Here we collect outward shift of the neighbours and maximum shift of a host atom of 10 point defects in crystals that contain cadmium, each value calculated with PBEsol using the unnamed code.

```
crystal	crystal structure	defect	mean outward shift of neighbours (Å)	max. shift of a host atom (Å)
MgZn5Cd2O8	P3m1	Zn-on-Cd antisite (site 2 of 2), cell of 48 atoms	-0.19	0.304
Al4CdP4Se	R3m	P vacancy (site 2 of 4), cell of 39 atoms	-0.17	0.380
MgCd5S6	P3m1	Cd vacancy (site 3 of 5), cell of 47 atoms	-0.07	0.112
Na2SrCdSb2	Pmc2_1	Sb vacancy (next to 2 Cd, 6 Na and 1 Sr), cell of 23 atoms	-0.02	0.422
CdSnO3	R3c	Sn-on-Cd antisite, cell of 40 atoms	-0.14	0.146
Cd2SeS	P4/mmm	S-on-Se antisite, cell of 32 atoms	-0.06	0.062
Ti2ZnCdO6	R3	Zn-on-Cd antisite, cell of 40 atoms	-0.11	0.151
MnCdSe2	Cm	Mn-on-Cd antisite, cell of 32 atoms	-0.12	0.145
Be4CdSe2S3	R3m	Be-on-S antisite (site 1 of 3), cell of 40 atoms	0.01	0.193
Zn2CdO3	P3m1	Zn vacancy (site 3 of 4), cell of 47 atoms	0.17	0.181
```

For this set, knowing the outward shift of the neighbours tells us little about the maximum shift of a host atom. Mean maximum shift of a host atom: 0.122 Å for the 3 crystals that contain sulfur, 0.247 Å for all others.